### Volume per atom and density in crystals that contain lead, computed values

For 19 crystals that contain lead, volume per atom and density were computed using PW91 in GPAW 26.7.0, and the results are collected below. The mean atomic mass is not a calculated result. It follows directly from the formula. Densities from PW91 are usually slightly too low, because its volumes are slightly larger than measured. Not all of these crystals are known to be makeable. The calculations do not tell, and some exist only on paper.

```
crystal,structure,volume per atom (Å³),density (g/cm³),mean atomic mass (u)
HgPb2Se3,P-3m1,27.9,8.454,142.0
BaPbAsI,Pmm2,51.0,4.445,136.6
PbClF,P4/nmm,20.8,6.956,87.2
Cs2PbCl6,Fm-3m,34.9,3.620,76.2
Pb2TeS,R-3m,30.7,7.752,143.5
YPbPS,P4/mmm,24.5,6.073,89.8
CsPbBr3,cubic perovskite,43.2,4.460,116.0
LaPb2,P6/mmm,32.2,9.506,184.4
SiPb,zinc blende,30.8,6.340,117.6
BaPbPI,Pmm2,48.7,4.284,125.6
Pb4Te3S,Pm-3m,33.3,7.752,155.5
CdPbTeSe,Pmm2,38.0,5.745,131.5
TiPbSO2,P4mm,17.1,6.205,63.8
Pb2TeS,P4/mmm,31.4,7.602,143.5
Mg4SnPbP4,I-42m,21.9,4.153,54.7
VPb3,Pm-3n,27.3,10.215,168.1
Pb4TeS3,Pm-3m,29.3,7.467,131.6
ZnPbS2,R-3m,21.3,6.554,84.2
PbSnS2,P4/mmm,25.9,6.243,97.5
```

At 10.215 g/cm³, the density of VPb3 is the highest in the set, while Cs2PbCl6 sits at the bottom with 3.620 g/cm³. Crystals with a higher density mostly have a higher mean atomic mass as well, though not in every case. Not every pair fits. PbClF has 6.956 g/cm³ for the density and BaPbAsI has 4.445 g/cm³, but the mean atomic mass of PbClF (87.2 u) is lower than that of BaPbAsI (136.6 u). Density is mean atomic mass over volume per atom. For BaPbAsI the atoms are heavier, but the volume per atom is 51.0 Å³ against 20.8 Å³ for PbClF. This larger volume makes BaPbAsI the less dense crystal. Likewise for ZnPbS2 against BaPbPI: the density of ZnPbS2 is higher, 6.554 g/cm³ against 4.284 g/cm³, yet its mean atomic mass is lower, 84.2 u against 125.6 u. More room per atom (48.7 Å³ against 21.3 Å³) makes BaPbPI less dense than ZnPbS2, even though its atoms are heavier. That follows from density being mean atomic mass divided by volume per atom. Splitting the table, the 3 crystals that contain phosphorus give a mean density of 4.837 g/cm³, and the remaining ones 6.832 g/cm³.